Data on minimum direct gap and ionisation energy for films that contain arsenic

Covered here: 9 films that contain arsenic, each with its minimum direct gap and ionisation energy as calculated by r2SCAN in VASP 6.6.1. Structures used here were relaxed beforehand with PBEsol.

```
crystal          crystal structure                    film  minimum direct gap (eV)  ionisation energy (eV)
Al3AsP2(11-20)                P3m1                   3.9 Å                      2.6                     6.2
Al2AsP(11-20)                  R3m                  15.8 Å                      1.8                     5.8
Sb2AsS2(110)                  C2/m                   7.3 Å                      1.5                     5.4
AlGaSbAs(11-20)                R3m                   8.3 Å                      1.4                     5.1
AlIn4As5(100)                I-4m2                   6.4 Å                      1.0                     5.1
Ga2In3AsP4(010)               Imm2                   6.1 Å                      1.0                     5.1
AlIn2Sb2As(010)               Imm2                  13.3 Å                      0.9                     4.8
ZnSnSbAs(110)                    –  9 Å, As at the surface                      0.9                     4.9
Ga5SbAs4(11-20)                R3m                   6.1 Å                      0.6                     5.1
```

Among all entries, Al3AsP2(11-20) shows the highest ionisation energy (6.2 eV) and AlIn2Sb2As(010) the lowest (4.8 eV). Ionisation energy and minimum direct gap tend to rise together here: where the ionisation energy is higher, the minimum direct gap is usually larger too. For Ga5SbAs4(11-20) (ionisation energy 5.1 eV, minimum direct gap 0.6 eV) and AlIn2Sb2As(010) (ionisation energy 4.8 eV, minimum direct gap 0.9 eV), the tendency fails: the higher ionisation energy belongs to Ga5SbAs4(11-20), yet its minimum direct gap is smaller. Splitting the table, the 3 crystals that contain phosphorus average 5.7 eV in ionisation energy, while the others average 5.1 eV.